# Data set of crystals of three elements with densities of states near the Fermi level

Listed below are the densities of states near the Fermi level of 13 crystals of three elements, as calculated with HSE12s in VASP. Before these calculations, the crystal structures had been relaxed with r2SCAN. The mean atomic mass is not a result of the calculations. It follows directly from the chemical formula.

| crystal | structure | DOS within 0.2 eV of the Fermi level (states/eV per atom) | mean atomic mass (u) |
|---|---|---|---|
| Cu5AgSn2 | Pmm2 | 0.201 | 82.88 |
| Al4NiCu | C2/m | 0.318 | 38.36 |
| Cu5PdSn2 | Pmm2 | 0.238 | 82.70 |
| Al4CoCu | C2/m | 0.211 | 38.40 |
| Al4CuRu | C2/m | 0.159 | 45.42 |
| InCu5Sn2 | Pmm2 | 0.226 | 83.75 |
| Cu5AuSn2 | Pmm2 | 0.212 | 94.02 |
| CuPd2Ge | Heusler | 0.318 | 87.25 |
| MnAu2Sn | Heusler | 0.215 | 141.90 |
| MnPd2Sn | Heusler | 0.293 | 96.62 |
| Al4CuRh | C2/m | 0.228 | 45.73 |
| CuPd2Sn | Heusler | 0.294 | 98.77 |
| Hf2TlC | P6_3/mmc | 0.180 | 143.34 |

- With mean atomic mass values of 38.36 u and 38.40 u, Al4NiCu and Al4CoCu are almost alike in this respect. Their density of states near the Fermi level, however, differs clearly, at 0.318 states/eV per atom and 0.211 states/eV per atom.
- Sorting the entries by mean atomic mass does not put them in any recognisable order of density of states near the Fermi level.
- Averaged over the 4 crystals that contain palladium, the density of states near the Fermi level is 0.286 states/eV per atom, against 0.217 states/eV per atom for the rest.